We consider 13 crystals of two elements. Their Debye temperature, Young's modulus and maximum zone-centre phonon frequency without LO shift were calculated at the r2SCAN level with the unnamed plane-wave code and are listed in the table.

```json
[
  {"crystal": "CdTe", "structure": "R3m", "elastic Debye temperature (K)": 159.63, "Young's modulus (GPa)": 37.2, "max. phonon at Γ, no LO shift (cm⁻¹)": 155},
  {"crystal": "ZnTe", "structure": "zinc blende", "elastic Debye temperature (K)": 230.22, "Young's modulus (GPa)": 64.7, "max. phonon at Γ, no LO shift (cm⁻¹)": 176},
  {"crystal": "CuTe", "structure": "zinc blende", "elastic Debye temperature (K)": 131.62, "Young's modulus (GPa)": 23.6, "max. phonon at Γ, no LO shift (cm⁻¹)": 185},
  {"crystal": "Nb3W", "structure": "P4/mmm", "elastic Debye temperature (K)": 227.75, "Young's modulus (GPa)": 95.7, "max. phonon at Γ, no LO shift (cm⁻¹)": 237},
  {"crystal": "CuIr3", "structure": "P-6m2", "elastic Debye temperature (K)": 360.50, "Young's modulus (GPa)": 341.5, "max. phonon at Γ, no LO shift (cm⁻¹)": 240},
  {"crystal": "NbMo", "structure": "Cmme", "elastic Debye temperature (K)": 373.17, "Young's modulus (GPa)": 205.2, "max. phonon at Γ, no LO shift (cm⁻¹)": 245},
  {"crystal": "TiW2", "structure": "I4/mmm", "elastic Debye temperature (K)": 243.11, "Young's modulus (GPa)": 133.2, "max. phonon at Γ, no LO shift (cm⁻¹)": 265},
  {"crystal": "CuRu3", "structure": "P-6m2", "elastic Debye temperature (K)": 468.41, "Young's modulus (GPa)": 331.2, "max. phonon at Γ, no LO shift (cm⁻¹)": 280},
  {"crystal": "PtSi", "structure": "Pnma", "elastic Debye temperature (K)": 336.09, "Young's modulus (GPa)": 200.3, "max. phonon at Γ, no LO shift (cm⁻¹)": 411},
  {"crystal": "SiGe", "structure": "zinc blende", "elastic Debye temperature (K)": 478.56, "Young's modulus (GPa)": 152.9, "max. phonon at Γ, no LO shift (cm⁻¹)": 415},
  {"crystal": "SrSi2", "structure": "CdI2 type", "elastic Debye temperature (K)": 389.91, "Young's modulus (GPa)": 95.8, "max. phonon at Γ, no LO shift (cm⁻¹)": 416},
  {"crystal": "MoP", "structure": "NiAs type", "elastic Debye temperature (K)": 620.92, "Young's modulus (GPa)": 375.9, "max. phonon at Γ, no LO shift (cm⁻¹)": 458},
  {"crystal": "TaC", "structure": "rock salt", "elastic Debye temperature (K)": 591.67, "Young's modulus (GPa)": 564.9, "max. phonon at Γ, no LO shift (cm⁻¹)": 539}
]
```

The Debye temperature ranges from 131.62 K for CuTe to 620.92 K for MoP. A higher Debye temperature is mostly accompanied by a higher maximum zone-centre phonon frequency without LO shift in this set, though not in every case.

An example that departs from the trend is CuIr3. Its Debye temperature of 360.50 K lies above the 243.11 K of TiW2, yet its maximum zone-centre phonon frequency without LO shift is lower: 240 cm⁻¹ against 265 cm⁻¹. NbMo and PtSi also depart from the trend. Although NbMo has the higher Debye temperature of the two, 373.17 K compared with 336.09 K, its maximum zone-centre phonon frequency without LO shift is lower, 245 cm⁻¹ against 411 cm⁻¹. The 3 crystals that contain tellurium have a mean Debye temperature of 173.82 K, the others one of 409.01 K.